**The degree of spin polarisation near the Fermi level, maximum atomic spin moment and density of states near the Fermi level of crystals that contain nickel**

The table below gives the degree of spin polarisation near the Fermi level, maximum atomic spin moment and density of states near the Fermi level of 14 crystals that contain nickel, calculated with r2SCAN in VASP 6.6.1. The structures used here had already been relaxed with another method, PBEsol. Unlike the other columns, the mean atomic mass needs no calculation, since the formula alone fixes it.

```
crystal	structure	mean atomic mass (u)	degree of spin polarisation (%)	max. spin moment of an atom (μB)	DOS within 0.2 eV of the Fermi level (states/eV per atom)
Co3Ni2	C2/m	58.8	65	1.90	0.76
Co2NiPt	Cmmm	92.9	62	1.99	0.75
NiPd	C2/m	82.6	77	0.91	1.10
Mn2FeNi3	Pmmm	57.0	34	3.43	0.58
CoNi2Pd	F-43m	70.7	71	2.14	0.82
Co2NiIr	P3m1	92.2	48	1.94	0.86
Fe2Ni5Pt	P4/mmm	75.0	55	3.24	0.60
Mn3Ni2PtSb3	P3m1	93.6	55	3.98	0.27
Fe3Ni2Pt	P3m1	80.0	66	3.06	0.74
Fe5Co4Ni	P4/mmm	57.4	60	3.00	0.64
CoNiRu	P3m1	72.9	13	1.90	1.09
Fe6CoNi	Amm2	56.6	59	2.78	0.60
FeNi	Pmmn	57.3	62	2.82	0.72
CoNi3Pt4	P4mm	126.9	64	2.08	1.02
```

As a rule, the crystals with a higher density of states near the Fermi level have a smaller maximum atomic spin moment, though the rule is not strict. A counterexample is Fe3Ni2Pt, which has a higher density of states near the Fermi level than Fe6CoNi (0.74 states/eV per atom against 0.60 states/eV per atom) and still a maximum atomic spin moment that is larger (3.06 μB against 2.78 μB). Of all the crystals listed, NiPd has the highest density of states near the Fermi level (1.10 states/eV per atom) and Mn3Ni2PtSb3 the lowest (0.27 states/eV per atom).